**Table of mean nearest-neighbour distance and formation energy: crystals that contain lead**

Listed here are the mean nearest-neighbour distance and formation energy of 13 crystals that contain lead, as obtained from PBEsol calculations run in GPAW. Unlike the other columns, the mean atomic mass is taken from the formula, not from the calculations.

| crystal | structure | mean atomic mass (u) | mean nearest-neighbour distance (Å) | formation energy (eV/atom) |
|---|---|---|---|---|
| InAg6Pb | P4/mmm | 121.16 | 2.924 | 0.010 |
| MgPbSeS | P4/mmm | 85.63 | 2.845 | -0.825 |
| Si4Ge4PbC | Cm | 62.21 | 2.248 | 0.270 |
| Sc2SnPbO6 | R-3 | 51.18 | 2.090 | -2.438 |
| GeSnPb2Se2S2 | Pm | 103.48 | 2.679 | -0.443 |
| Nb2SnPb3O9 | P-3m1 | 71.34 | 2.102 | -1.847 |
| AlGePbH | P3m1 | 76.95 | 2.116 | 0.147 |
| Pb4TeSeS2 | Pm | 137.44 | 2.873 | -0.451 |
| Ni3Pb2Se2 | R-3m | 106.92 | 2.437 | -0.265 |
| Ba2SnPbO6 | P4/mmm | 69.66 | 2.248 | -2.022 |
| HfSiGePbO8 | P2 | 51.20 | 1.887 | -2.091 |
| Ga5GePb2 | P3m1 | 104.46 | 2.633 | 0.136 |
| HgPb3Te3Se | P4/mmm | 160.50 | 3.077 | -0.294 |

Crystals with a larger mean nearest-neighbour distance mostly have a higher mean atomic mass as well. One exception is MgPbSeS. Its mean nearest-neighbour distance is larger than that of Ni3Pb2Se2 (2.845 Å against 2.437 Å), and still its mean atomic mass, at 85.63 u, is lower than that of Ni3Pb2Se2, at 106.92 u.